### Mean nearest-neighbour distance and surface energy, calculated for films that contain nickel

For each of 10 films that contain nickel, the table gives the mean nearest-neighbour distance and surface energy as calculated with PET-OMat-S in UPET.

| crystal | crystal structure | film | mean nearest-neighbour distance (Å) | surface energy (J/m²) |
|---|---|---|---|---|
| Fe2Ni3(001) | Immm | 12.6 Å | 2.46 | 2.45 |
| FeNi4(100) | C2/m | 3.6 Å | 2.40 | 2.42 |
| Fe2Co3Ni(110) | Pmm2 | 6.0 Å | 2.45 | 2.10 |
| FeNi(100) | C2 | 8.1 Å | 2.46 | 2.02 |
| Al5Ni2IrRu2(110) | P4mm | 4.2 Å | 2.52 | 1.96 |
| ZrHfNi2Sn2(11-20) | R3m | 4.2 Å | 2.49 | 1.63 |
| Zr2Ni(101) | I4/mcm | 8.0 Å | 2.61 | 1.63 |
| MnAlNiPd(110) | P4mm | 6.3 Å | 2.48 | 1.42 |
| In3Ni2(0001) | P-3m1 | 5.4 Å | 2.66 | 0.86 |
| BaNi2As2(101) | I4/mmm | 11.5 Å | 2.51 | 0.51 |

Where the mean nearest-neighbour distance is larger, the surface energy is mostly lower. For Al5Ni2IrRu2(110) and MnAlNiPd(110) the order is different: Al5Ni2IrRu2(110) has the larger mean nearest-neighbour distance (2.52 Å versus 2.48 Å), while its surface energy (1.96 J/m²) is higher than that of MnAlNiPd(110) (1.42 J/m²). A similar mean nearest-neighbour distance does not mean a similar surface energy. For Al5Ni2IrRu2(110) and BaNi2As2(101) the mean nearest-neighbour distance is 2.52 Å and 2.51 Å, but the surface energy is 1.96 J/m² and 0.51 J/m².